Calculations with HISS+SOC in the unnamed code provide the ionisation energy, minimum direct gap and electron affinity of 7 films with (11-20) faces, which are given in the table below. Structural relaxation was carried out beforehand, with HSE06.

| crystal | crystal structure | film | ionisation energy (eV) | minimum direct gap (eV) | electron affinity (eV) |
|---|---|---|---|---|---|
| Hf2CN4(11-20) | P-3m1 | 5.3 Å | 5.8 | 3.3 | 2.78 |
| Zn4CdTeSe4(11-20) | R3m | 4.1 Å | 6.6 | 3.5 | 3.05 |
| InBiO3(11-20) | R3c | 11.7 Å | 7.3 | 4.0 | 3.28 |
| GaCdSbSe(11-20) | R3m | 10.8 Å | 5.5 | 1.9 | 3.66 |
| ScInSe2(11-20) | R3m | 7.6 Å | 5.2 | 1.6 | 3.86 |
| CdSnO3(11-20) | R3c | 5.5 Å | 7.6 | 3.2 | 4.41 |
| BaNiF6(11-20) | R-3m | 3.7 Å | 11.2 | 5.1 | 6.09 |

A tendency can be seen in the table: a higher ionisation energy mostly comes with a larger minimum direct gap. Not every pair follows this pattern. For CdSnO3(11-20) the ionisation energy is 7.6 eV and for Zn4CdTeSe4(11-20) it is 6.6 eV, so CdSnO3(11-20) has the higher ionisation energy, yet the minimum direct gap of CdSnO3(11-20), 3.2 eV, is smaller than the 3.5 eV of Zn4CdTeSe4(11-20). BaNiF6(11-20) shows the largest minimum direct gap in the table (5.1 eV), while the smallest belongs to ScInSe2(11-20) (1.6 eV).